Using UPET and PET-OMat-S, we determined the maximum zone-centre phonon frequency without LO shift, mean nearest-neighbour distance and formation energy of 17 crystals of space group P3m1 that contain carbon. The table summarizes these results.

```json
[
  {"crystal": "Si4Sn3C9", "max. phonon at Γ, no LO shift (cm⁻¹)": 1201.7, "mean nearest-neighbour distance (Å)": 1.8594, "formation energy (eV/atom)": 1.0233},
  {"crystal": "HfSi4C5", "max. phonon at Γ, no LO shift (cm⁻¹)": 874.7, "mean nearest-neighbour distance (Å)": 1.9232, "formation energy (eV/atom)": -0.1363},
  {"crystal": "NbSi3C4", "max. phonon at Γ, no LO shift (cm⁻¹)": 844.1, "mean nearest-neighbour distance (Å)": 1.9300, "formation energy (eV/atom)": -0.0408},
  {"crystal": "TiMo3C4", "max. phonon at Γ, no LO shift (cm⁻¹)": 672.0, "mean nearest-neighbour distance (Å)": 2.0449, "formation energy (eV/atom)": 0.0088},
  {"crystal": "ZrSi2SnC2", "max. phonon at Γ, no LO shift (cm⁻¹)": 863.5, "mean nearest-neighbour distance (Å)": 2.0534, "formation energy (eV/atom)": 0.2759},
  {"crystal": "VSiSnC", "max. phonon at Γ, no LO shift (cm⁻¹)": 803.5, "mean nearest-neighbour distance (Å)": 2.0860, "formation energy (eV/atom)": 0.7466},
  {"crystal": "TiMoC", "max. phonon at Γ, no LO shift (cm⁻¹)": 682.7, "mean nearest-neighbour distance (Å)": 2.1159, "formation energy (eV/atom)": -0.5132},
  {"crystal": "TiTaC", "max. phonon at Γ, no LO shift (cm⁻¹)": 613.7, "mean nearest-neighbour distance (Å)": 2.1551, "formation energy (eV/atom)": -0.6366},
  {"crystal": "VTlSnC", "max. phonon at Γ, no LO shift (cm⁻¹)": 797.1, "mean nearest-neighbour distance (Å)": 2.1711, "formation energy (eV/atom)": 0.9386},
  {"crystal": "ZrVSnC", "max. phonon at Γ, no LO shift (cm⁻¹)": 704.3, "mean nearest-neighbour distance (Å)": 2.1891, "formation energy (eV/atom)": 0.7739},
  {"crystal": "ZrWC", "max. phonon at Γ, no LO shift (cm⁻¹)": 609.8, "mean nearest-neighbour distance (Å)": 2.1950, "formation energy (eV/atom)": -0.3879},
  {"crystal": "Zr2VCN2", "max. phonon at Γ, no LO shift (cm⁻¹)": 596.5, "mean nearest-neighbour distance (Å)": 2.2077, "formation energy (eV/atom)": -1.2822},
  {"crystal": "Ti3Al2Mo3C4", "max. phonon at Γ, no LO shift (cm⁻¹)": 652.8, "mean nearest-neighbour distance (Å)": 2.2213, "formation energy (eV/atom)": -0.5084},
  {"crystal": "HfNb5Ge3C3", "max. phonon at Γ, no LO shift (cm⁻¹)": 650.9, "mean nearest-neighbour distance (Å)": 2.2935, "formation energy (eV/atom)": 0.1712},
  {"crystal": "HfTa2SiC2", "max. phonon at Γ, no LO shift (cm⁻¹)": 628.9, "mean nearest-neighbour distance (Å)": 2.2985, "formation energy (eV/atom)": -0.6145},
  {"crystal": "NbSnPbC", "max. phonon at Γ, no LO shift (cm⁻¹)": 625.6, "mean nearest-neighbour distance (Å)": 2.3210, "formation energy (eV/atom)": 0.6598},
  {"crystal": "Si3Ge5Sn3C", "max. phonon at Γ, no LO shift (cm⁻¹)": 519.9, "mean nearest-neighbour distance (Å)": 2.3992, "formation energy (eV/atom)": 0.2643}
]
```

Of the crystals listed, Si3Ge5Sn3C had the largest mean nearest-neighbour distance (2.3992 Å) and Si4Sn3C9 the smallest (1.8594 Å). In general, a higher maximum zone-centre phonon frequency without LO shift went together with a smaller mean nearest-neighbour distance, although not in every case. Against this tendency, the maximum zone-centre phonon frequency without LO shift of Ti3Al2Mo3C4 (652.8 cm⁻¹) exceeded that of TiTaC (613.7 cm⁻¹), while the mean nearest-neighbour distance of Ti3Al2Mo3C4, at 2.2213 Å, was larger than that of TiTaC, at 2.1551 Å.